This entry gives volume per atom and band gap for 8 crystals of space group I4_1/a. The values come from PBEsol calculations in VASP 6.6.1.

```
crystal  volume per atom (Å³)  band gap (eV)
HfGeSe4                  22.2            0.0
In4Au                    24.0            0.0
TiNbS4                   18.3            0.0
In4Pd                    22.8            0.0
BiAsS4                   22.4            0.2
CaCu2O4                  10.9            0.6
YVO4                     11.6            2.7
NaAlH4                   10.9            4.4
```

The band gap mostly runs against the volume per atom. A larger volume per atom tends to mean a smaller band gap. BiAsS4 goes against this: its volume per atom is larger than that of TiNbS4 (22.4 Å³ against 18.3 Å³), yet its band gap is larger (0.2 eV against 0.0 eV).